Entries: 6 crystals that contain manganese. Columns: degree of spin polarisation near the Fermi level, maximum atomic spin moment, mean nearest-neighbour distance and formation energy, as calculated with PBE in the unnamed plane-wave code.

```
crystal    structure  degree of spin polarisation (%)  max. spin moment of an atom (μB)  mean nearest-neighbour distance (Å)  formation energy (eV/atom)
NbMn            Cmmm                             42.2                              0.97                               2.5829                        0.09
Mn5Al2Ga3       C2/m                             33.2                              2.50                               2.6274                       -0.20
BaMnPbSb        Imm2                              0.8                              3.79                               3.0759                       -0.30
BaCaMn2O6     P4/mmm                             99.8                              2.39                               2.0793                       -2.17
TiTaMn2O6         R3                             85.0                              3.99                               1.9948                       -2.24
Ba2HfMnO6     P4/mmm                            100.0                              2.47                               2.1576                       -2.74
```

Crystals with a larger mean nearest-neighbour distance mostly have a lower degree of spin polarisation near the Fermi level. Not every pair follows this. For Ba2HfMnO6 the mean nearest-neighbour distance is 2.1576 Å, for TiTaMn2O6 it is 1.9948 Å, yet the degree of spin polarisation near the Fermi level of Ba2HfMnO6, at 100.0 %, is higher than the 85.0 % of TiTaMn2O6. The mean degree of spin polarisation near the Fermi level is 94.9 % among the 3 crystals that contain oxygen and 25.4 % among the rest.